Using VASP with PBE, we calculated the ionisation energy and minimum direct gap of 10 films with (100) faces. The table summarises these values. The crystal structures were not relaxed with the same method. That step had already been done with r2SCAN.

\begin{tabular}{lrrrr}
\hline
crystal & crystal structure & film & ionisation energy (eV) & minimum direct gap (eV) \\
\hline
Mg4ZnO5(100) & C2/m & 17.2 Å & 4.317 & 0.3 \\
In3SbAsP(100) & Imm2 & 8.7 Å & 4.663 & 0.6 \\
SiGe2(100) & C2/m & 11.9 Å, H-capped & 4.346 & 1.0 \\
Sc2GaN3(100) & Cmc2\_1 & 16.1 Å & 2.937 & 1.0 \\
Si5Ge(100) & Imm2 & 7.8 Å, H-capped & 4.686 & 1.2 \\
Si2Ge3Sn(100) & I-4m2 & 4.1 Å, H-capped & 4.617 & 1.4 \\
MgHg2Te3(100) & I-4m2 & 4.6 Å & 5.265 & 1.5 \\
SnPb2Se3(100) & Immm & 4.3 Å & 4.685 & 1.6 \\
LaTaSiGeO8(100) & I-4m2 & 3.5 Å & 6.652 & 2.0 \\
GaAlN2(100) & P-4m2 & 11.0 Å & 5.546 & 2.2 \\
\hline
\end{tabular}

- There is a general tendency for the ionisation energy to be higher in crystals whose minimum direct gap is larger.
- An exception appears with SiGe2(100) and In3SbAsP(100). The ionisation energy of SiGe2(100) is lower (4.346 eV, against 4.663 eV for In3SbAsP(100)), even though SiGe2(100) has the larger minimum direct gap (1.0 eV, against 0.6 eV).
- Among these crystals, LaTaSiGeO8(100) has the highest ionisation energy, at 6.652 eV, and Sc2GaN3(100) the lowest ionisation energy, at 2.937 eV.